## Calculated band gaps of crystals that contain tin

Below, the band gaps are listed for 9 crystals that contain tin. These values were obtained from calculations with PBE0@PBE in GPAW. All structures used here had first been relaxed with rev-vdW-DF2. No calculation was needed for the mean atomic mass, since it follows from the formula.

| crystal | structure | band gap (eV) | mean atomic mass (u) |
|---|---|---|---|
| ZrSnS4 | P3m1 | 2.53 | 56 |
| GeSnS2 | Pmc2_1 | 1.89 | 64 |
| Sn4AsClF4 | Cm | 1.62 | 66 |
| BaSnO2 | P4mm | 1.92 | 72 |
| CaSnI2F2 | P4mm | 3.61 | 75 |
| GeSnSe2 | Pmn2_1 | 1.42 | 87 |
| PtSnSe2S2 | P3m1 | 1.24 | 89 |
| SnPbO2 | P4/nmm | 1.80 | 89 |
| SnPbBr4 | C2/m | 3.58 | 108 |

When the crystals are compared by band gap and by mean atomic mass, no clear connection between the two is found. A clear difference in mean atomic mass (75 u against 108 u) is found between CaSnI2F2 and SnPbBr4, even though their band gaps (3.61 eV and 3.58 eV) are close. The band gap is largest for CaSnI2F2 (3.61 eV) and smallest for PtSnSe2S2 (1.24 eV).